Volume per atom, effective hole mass and band gap of crystals of space group Cmmm

I ran LDA calculations in CP2K for 8 crystals of space group Cmmm. The table gives their volume per atom, effective hole mass and band gap. The mean atomic mass is simply taken from the composition. LDA usually gives volumes slightly smaller than measured. So its densities are slightly too high.

| crystal | volume per atom (Å³) | hole mass (mₑ) | band gap (eV) | mean atomic mass (u) |
|---|---|---|---|---|
| Si3SnO8 | 8.61 | 1.39 | 3.65 | 27.58 |
| ZrSi3O8 | 8.84 | 1.68 | 2.70 | 25.29 |
| Cs2Pb2IBr5 | 39.67 | 0.13 | 1.29 | 120.66 |
| ZrGeO4 | 10.82 | 1.66 | 1.28 | 37.98 |
| TiSiO4 | 8.88 | 1.78 | 0.96 | 23.32 |
| BiSbO4 | 14.25 | 0.69 | 0.60 | 65.79 |
| Rb2Sn2BrCl5 | 32.70 | 0.05 | 0.40 | 66.55 |
| VGaO4 | 9.62 | 1.71 | 0.37 | 30.78 |

Crystals with a higher mean atomic mass mostly have a smaller effective hole mass. It is a tendency, not a strict rule. Cs2Pb2IBr5 is one case that doesn't fit. Its mean atomic mass of 120.66 u is higher than the 66.55 u of Rb2Sn2BrCl5. Its effective hole mass of 0.13 mₑ is larger than the 0.05 mₑ of Rb2Sn2BrCl5. The effective hole mass ranges from 0.05 mₑ for Rb2Sn2BrCl5 to 1.78 mₑ for TiSiO4.